For 6 point defects in crystals that contain gold, the maximum atomic spin moment and change in volume per atom were calculated with r2SCAN using VASP 6.6.1, and the results are given below.

| crystal | crystal structure | defect | max. spin moment of an atom (μB) | change in volume (%) |
|---|---|---|---|---|
| AuSn | NiAs type | 6.25% Ti | 1.2 | -1.026 |
| TiAu2 | I4/mmm | Pt-doped, cell of 27 atoms | 0.5 | -0.617 |
| SrAu2O4 | I4_1/a | Rb-doped, cell of 28 atoms | 0.1 | 2.913 |
| Au | fcc | V-doped, cell of 27 atoms | 2.7 | -0.316 |
| MnAuSb | half-Heusler | 25% Co | 4.3 | -2.197 |
| CsAuTe | Pmma | Sb-doped, −2.4% biaxial strain in the (001) plane, cell of 24 atoms | 0.3 | 0.637 |

The change in volume per atom of Rb-doped SrAu2O4, 2.913 %, is the largest value in the table, and that of MnAuSb with 25% Co, -2.197 %, is the smallest. As a tendency, the maximum atomic spin moment decreases as the change in volume per atom increases, so crystals with a larger change in volume per atom mostly show a smaller maximum atomic spin moment. Compared with AuSn with 6.25% Ti, V-doped Au has a larger change in volume per atom (-0.316 % against -1.026 %) but a larger maximum atomic spin moment (2.7 μB against 1.2 μB), which runs against the trend.